Data: mean nearest-neighbour distance and minimum direct gap of 7 single layers, each value calculated in VASP 6.6.1 with HSE06.

```
crystal    mean nearest-neighbour distance (Å)  minimum direct gap (eV)
MgCl2                                    2.504                      7.5
PbIF                                     2.834                      3.6
W2TeS3                                   2.443                      2.1
Ge2Bi2Te5                                3.007                      1.3
Ge2Bi2S5                                 2.714                      1.2
Ge2Bi2Se5                                2.826                      1.1
GeBiSbSe4                                2.718                      0.7
```

No clear connection between the mean nearest-neighbour distance and the minimum direct gap can be seen here. The mean nearest-neighbour distance ranges from 2.443 Å for W2TeS3 to 3.007 Å for Ge2Bi2Te5.